**Calculated maximum instantaneous d-shell moment and quasiparticle mass enhancement for crystals that contain carbon**

The values in this table were calculated, not taken from elsewhere: maximum instantaneous d-shell moment and quasiparticle mass enhancement for 14 crystals that contain carbon, from PBEsol+DMFT runs in w2dynamics. All structures had been relaxed with r2SCAN first, and the calculations here were done on those. The calculations assume a paramagnet at 600 K. The mean atomic mass was derived from the formula rather than from the runs.

```
crystal    structure  max. instantaneous moment of a d shell (μB)  mean atomic mass (u)  mass enhancement
TiTa2SiC4       P3m1                                          1.5                 60.74             1.040
WMoSi2C4        P3m1                                          1.7                 48.00             1.076
Mn5C2           C2/c                                          2.1                 42.67             1.622
Nb6AlSnC2      Fm-3m                                          1.7                 72.72             1.154
AlFe6SnC2     P4/mmm                                          1.9                 50.48             2.342
Zr2Nb4C3       P-3m1                                          1.7                 65.57             1.053
Ta3MoC4        Pm-3m                                          1.7                 85.86             1.069
ZrNb3C4         Cmmm                                          1.7                 52.25             1.049
TaAlMoC       P6_3mc                                          1.7                 78.97             1.056
V4C3O           R-3m                                          1.8                 31.98             1.322
Ti2AlC      P6_3/mmc                                          1.6                 33.68             1.103
NbW2CN2         Amm2                                          1.6                 83.44             1.014
GaMo2C      P6_3/mmc                                          1.7                 68.41             1.095
TiWSi2C4        P3m1                                          1.5                 41.99             1.022
```

- There was a general tendency for a larger maximum instantaneous d-shell moment to go with a larger quasiparticle mass enhancement.
- Zr2Nb4C3 and Ti2AlC did not fit this. The maximum instantaneous d-shell moment of Zr2Nb4C3 was larger (1.7 μB against 1.6 μB), but its quasiparticle mass enhancement was smaller, 1.053 against 1.103.
- Of all the crystals in the table, AlFe6SnC2 came out with the largest quasiparticle mass enhancement, 2.342, while NbW2CN2 came out with the smallest quasiparticle mass enhancement, 1.014.